## Crystals of three elements, with calculated transverse speed of sound, band gap and longitudinal speed of sound

For 11 crystals of three elements, the transverse speed of sound, band gap and longitudinal speed of sound given here were computed at the PBEsol+D3(BJ) level using SIESTA. The mean atomic mass given in the table is derived from the composition alone.

\begin{tabular}{lrrrr}
\hline
crystal & transverse speed of sound (km/s) & band gap (eV) & longitudinal speed of sound (km/s) & mean atomic mass (u) \\
\hline
MgCd3S4 (P-43m) & 1.865 & 1.8 & 4.386 & 61.22 \\
In2AsP (P-4m2) & 2.357 & 0.2 & 4.422 & 83.88 \\
Ca4Te3Se (Pm-3m) & 2.612 & 1.5 & 4.468 & 77.76 \\
Ga2AsP (P3m1) & 3.106 & 1.0 & 5.414 & 61.34 \\
Ga2AsP (P-4m2) & 3.136 & 1.2 & 5.415 & 61.34 \\
InAlN2 (P3m1) & 3.656 & 1.0 & 6.880 & 42.45 \\
Al5As2P3 (I-4m2) & 3.803 & 1.3 & 6.872 & 37.77 \\
Sr3MgO4 (Pm-3m) & 3.864 & 2.2 & 6.513 & 43.90 \\
AlInO3 (R3c) & 4.117 & 2.3 & 7.140 & 37.96 \\
SrMgO2 (P4/mmm) & 4.282 & 1.9 & 7.161 & 35.98 \\
Al2PN (P3m1) & 4.398 & 0.0 & 8.238 & 24.74 \\
\hline
\end{tabular}

Of all entries, Al2PN shows the highest longitudinal speed of sound (8.238 km/s). At the other end stands MgCd3S4, with 4.386 km/s. There is a general tendency for the longitudinal speed of sound to increase along with the transverse speed of sound, with some departures from it. Sr3MgO4 and InAlN2 run counter to this tendency. Sr3MgO4 has the higher transverse speed of sound of the two, 3.864 km/s against 3.656 km/s, but a lower longitudinal speed of sound, 6.513 km/s against 6.880 km/s. For the 4 entries that contain aluminium, the longitudinal speed of sound averages 7.282 km/s. The corresponding mean for the other entries is 5.397 km/s.